Calculated band gaps for crystals that contain indium

For 17 crystals that contain indium, the band gaps were calculated with r2SCAN, using VASP 6.6.1, and the results are collected in the following table. The crystal structures had been relaxed with PBEsol before these calculations. The mean atomic mass follows from the formula and is therefore not a calculated result.

| crystal | structure | band gap (eV) | mean atomic mass (u) |
|---|---|---|---|
| In2AuSn2 | I4mm | 0.000 | 132.8 |
| InAg9AuSn | Pm | 0.000 | 116.8 |
| Mg2In2HgBi | Pm | 0.000 | 114.6 |
| Ga2In2Sb3As | R3m | 0.000 | 101.2 |
| AlIn4Sb4P | P4mm | 0.000 | 100.4 |
| InCu | R-3m | 0.000 | 89.2 |
| GaIn2As3 | Cc | 0.329 | 87.4 |
| Al2In2Se5S | C2 | 0.921 | 71.1 |
| Y2In5N7 | R-3m | 1.291 | 60.7 |
| YInN2 | Pmmn | 1.971 | 57.9 |
| Y6ScInN8 | C2/m | 0.904 | 50.3 |
| AlIn2N3 | Cmc2_1 | 1.391 | 49.8 |
| Ga2InN3 | C222_1 | 1.158 | 49.4 |
| AlInS3 | Cm | 2.068 | 47.6 |
| Sc4In3N7 | Cm | 1.999 | 44.5 |
| Cs2TiInH6 | Fm-3m | 0.000 | 43.5 |
| ScAl2InN4 | P2/m | 2.300 | 33.7 |

As the band gap increases, the mean atomic mass mostly decreases. Compare Y2In5N7 with Cs2TiInH6. The band gap is larger for Y2In5N7 (1.291 eV, against 0.000 eV), while the mean atomic mass of Y2In5N7 is higher (60.7 u, against 43.5 u). Separating the 7 crystals that contain nitrogen from the others gives mean band gaps of 1.573 eV and 0.332 eV, respectively.